The following table contains calculated formation energy, density of states near the Fermi level and volume per atom for 15 crystals of three elements. The calculations used PBE as implemented in VASP. The mean atomic mass is determined by the formula and requires no calculation.

```
crystal    structure  formation energy (eV/atom)  mean atomic mass (u)  DOS within 0.2 eV of the Fermi level (states/eV per atom)  volume per atom (Å³)
ZrTaF6         Fm-3m                      -2.862                    48                                                       0.87                  18.2
Ta3NbN4         Pmm2                      -1.159                    86                                                       0.04                  10.9
Ni4Hg3Sn3       P2/m                      -0.006                   119                                                       0.50                  18.5
AuIrMo6         Pm-3                       0.034                   121                                                       1.08                  15.8
Hf2CN           R-3m                      -1.449                    96                                                       0.23                  12.1
TlNi2S2       I4/mmm                      -0.330                    77                                                       0.96                  18.7
PrNi2Sb2      I4/mmm                      -0.608                   100                                                       1.90                  20.6
NiPt2Ge       Pmn2_1                      -0.190                   130                                                       0.75                  15.3
GaInN2         P-6m2                       0.124                    53                                                       0.01                  13.6
Li2NCl         P-6m2                      -1.020                    16                                                       0.15                  13.2
InAuSn          I4mm                      -0.066                   144                                                       0.53                  23.8
Ba3Ca2Bi3      P-4m2                      -0.632                   140                                                       0.65                  42.1
Ti4CN3          C2/m                      -1.551                    31                                                       0.38                   9.7
CoCu5Ag2        P3m1                       0.160                    74                                                       0.49                  13.5
HfTa3Si4        Pmm2                      -0.292                   104                                                       0.45                  16.5
```

Of the crystals listed, Ba3Ca2Bi3 has the largest volume per atom (42.1 Å³) and Ti4CN3 the smallest (9.7 Å³). Crystals with a higher density of states near the Fermi level generally have a larger volume per atom as well. AuIrMo6 departs from this tendency: its density of states near the Fermi level is higher than that of InAuSn (1.08 states/eV per atom against 0.53 states/eV per atom), yet its volume per atom is smaller (15.8 Å³ against 23.8 Å³). Averaged over the 5 crystals that contain nitrogen, the volume per atom is 11.9 Å³. Over the other crystals it is 20.3 Å³.